For 12 crystals that contain iodine, we collect here the minimum optical phonon frequency, formation energy and maximum zone-centre phonon frequency without LO shift as obtained from PBEsol calculations carried out in GPAW.

| crystal | structure | min. optical phonon at Γ (cm⁻¹) | formation energy (eV/atom) | max. phonon at Γ, no LO shift (cm⁻¹) |
|---|---|---|---|---|
| FePI | Pmn2_1 | 114.2 | −0.17 | 397 |
| Zn2PI | P3m1 | 44.6 | −0.33 | 353 |
| RbSr2AsI2 | P-6m2 | 42.3 | −1.47 | 169 |
| CuAgI2 | P3m1 | 26.8 | −0.30 | 145 |
| NaAg3I4 | P-43m | 24.4 | −0.59 | 160 |
| NaTlI2 | P4/mmm | 23.0 | −1.01 | 108 |
| Cs2GeI6 | Fm-3m | 22.1 | −1.03 | 163 |
| Hg2AsI | R3m | 18.8 | −0.15 | 194 |
| Ag2IBr | R3m | 17.0 | −0.35 | 139 |
| AuI | wurtzite | 14.9 | −0.04 | 128 |
| Tl2SiI5Br | I4mm | −28.2 | −0.62 | 331 |
| Rb2SnPbI6 | P4/mmm | −30.4 | −1.09 | 122 |

For these crystals, the maximum zone-centre phonon frequency without LO shift and the formation energy appear to vary independently of one another. In the table of phonon frequencies, negative values stand for imaginary frequencies. An imaginary frequency means that the structure is not stable in this form.